We calculated the surface energy, band gap and electron affinity of 8 films with (100) faces with r2SCAN+D3(BJ) in the unnamed plane-wave code, and the table collects the results.

```
crystal          crystal structure    film  surface energy (J/m²)  band gap (eV)  electron affinity (eV)
CdSO4(100)                  Pmn2_1  13.0 Å                   0.62           3.64                    4.28
ZrSO(100)                   P4/nmm  19.9 Å                   1.25           1.44                    4.65
ZrHfO4(100)                   Pmmn   7.2 Å                   1.46           4.06                    2.05
ZrTiO4(100)                  I-4m2   7.8 Å                   0.94           3.42                    3.61
ZnP2(100)                   Pna2_1  13.8 Å                   0.80           1.65                    3.51
Ag2SnSeS2(100)              Cmc2_1  12.2 Å                   0.33           1.21                    4.39
Ag2HgGeSe4(100)              I-42m   8.8 Å                   0.59           0.65                    5.16
LaScO3(100)                   Pnma   5.8 Å                   1.43           3.79                    1.76
```

The surface energy ranges from 0.33 J/m² for Ag2SnSeS2(100) to 1.46 J/m² for ZrHfO4(100). Comparing any two crystals, the one with the larger band gap usually has the higher surface energy too.

CdSO4(100) and ZrSO(100) go against this tendency: CdSO4(100) has the larger band gap (3.64 eV against 1.44 eV), yet its surface energy, 0.62 J/m², is lower than that of ZrSO(100), 1.25 J/m². Of the crystals listed, 5 contain oxygen. Their mean surface energy is 1.14 J/m², compared with 0.57 J/m² for the others.